The table lists 11 crystals of three elements with their shear modulus, minimum optical phonon frequency and formation energy. All values come from MACE-MPA-0 calculations run in MACE.

```
crystal            shear modulus (GPa)  min. optical phonon at Γ (cm⁻¹)  formation energy (eV/atom)
LaLuS3 (C2/m)                    15.19                            -64.8                     -2.0175
Li2AuP (P6_3/mmc)                25.66                            -26.0                     -0.5720
Zn4CdS5 (R3m)                    26.63                             38.4                     -0.7629
TiMn4Al8 (I4/mmm)                71.70                             51.9                     -0.3087
ThCr2Ge2 (I4/mmm)                27.67                             57.1                     -0.2890
Al6Cu5Rh (Pmmm)                  36.70                             69.5                     -0.3399
VNiAs2 (Pmn2_1)                  59.58                             82.9                     -0.3630
LuTaO4 (P2_1)                    90.98                             98.7                     -3.4193
Fe3CoNi8 (P2/m)                 101.19                            114.2                     -0.0794
B5P4N (R3m)                      87.50                            122.9                     -0.2920
MoSiGe (Cmcm)                   148.20                            153.8                     -0.2993
```

Put the shear modulus next to the minimum optical phonon frequency. Where the shear modulus is higher, the minimum optical phonon frequency is mostly higher as well. Not every pair follows this. For TiMn4Al8, the shear modulus is 71.70 GPa, above the 36.70 GPa of Al6Cu5Rh. But the minimum optical phonon frequency of TiMn4Al8 is 51.9 cm⁻¹, which is lower than the 69.5 cm⁻¹ of Al6Cu5Rh. MoSiGe has the highest shear modulus here, 148.20 GPa. LaLuS3 has the lowest, 15.19 GPa.

If you see a negative phonon frequency below, read it as imaginary. Imaginary frequencies mean the structure is not stable. It would not stay in this form.